## Calculated band gap, volume per atom and longitudinal speed of sound for crystals that contain lutetium

Calculated with PBE in VASP: band gap, volume per atom and longitudinal speed of sound for 6 crystals that contain lutetium.

<table>
<tr><th>crystal</th><th>structure</th><th>band gap (eV)</th><th>volume per atom (Å³)</th><th>longitudinal speed of sound (km/s)</th></tr>
<tr><td>LuAu</td><td>CsCl type</td><td>0.0</td><td>22.1</td><td>3.227</td></tr>
<tr><td>LuMgZn2</td><td>Heusler</td><td>0.0</td><td>19.1</td><td>3.960</td></tr>
<tr><td>Lu2PN</td><td>P4/mmm</td><td>0.0</td><td>17.5</td><td>4.964</td></tr>
<tr><td>LuSbO4</td><td>P2_12_12</td><td>1.5</td><td>12.9</td><td>5.463</td></tr>
<tr><td>LuYV2O8</td><td>I-4</td><td>2.6</td><td>11.8</td><td>6.212</td></tr>
<tr><td>LuNbSi2O8</td><td>I-4m2</td><td>2.7</td><td>11.0</td><td>7.587</td></tr>
</table>

Of all entries, LuNbSi2O8 has the highest longitudinal speed of sound, 7.587 km/s, and LuAu the lowest longitudinal speed of sound, 3.227 km/s. Sorting by longitudinal speed of sound gives the sequence by volume per atom backwards. The 3 crystals that contain oxygen have a mean longitudinal speed of sound of 6.421 km/s, the rest 4.050 km/s.